The following table contains calculated values: the band gap, mean nearest-neighbour distance and ionisation energy of 8 films that contain gallium, obtained with r2SCAN in the unnamed plane-wave code.

| crystal | crystal structure | film | band gap (eV) | mean nearest-neighbour distance (Å) | ionisation energy (eV) |
|---|---|---|---|---|---|
| GaAlAs2(11-20) | P3m1 | 8.0 Å | 1.81 | 2.42 | 5.618 |
| Ga2SbAs(11-20) | P3m1 | 4.2 Å | 1.77 | 2.45 | 5.508 |
| Ga2In2Te5S(010) | Cm | 4.2 Å | 1.61 | 2.56 | 5.820 |
| Ga2InAs3(100) | I-4m2 | 8.3 Å | 1.23 | 2.47 | 5.097 |
| GaSb(11-20) | wurtzite | 8.5 Å | 1.18 | 2.63 | 5.000 |
| Y2ScGaN4(010) | Cm | 8.1 Å | 0.94 | 2.06 | 3.442 |
| Ga4CdBi4S(010) | R3m | 8.9 Å | 0.75 | 2.62 | 4.514 |
| Ga2CO(11-20) | R3m | 8.2 Å | 0.40 | 1.90 | 4.910 |

Of the crystals listed, GaAlAs2(11-20) has the largest band gap, 1.81 eV, and Ga2CO(11-20) the smallest, 0.40 eV. A tendency can be seen in the table: a larger band gap mostly comes with a higher ionisation energy. Compare Y2ScGaN4(010) with Ga2CO(11-20). The band gap is larger for Y2ScGaN4(010) (0.94 eV, against 0.40 eV), while the ionisation energy of Y2ScGaN4(010) is lower (3.442 eV, against 4.910 eV). For the 3 crystals that contain arsenic, the band gap averages 1.60 eV, against 0.98 eV for the other crystals.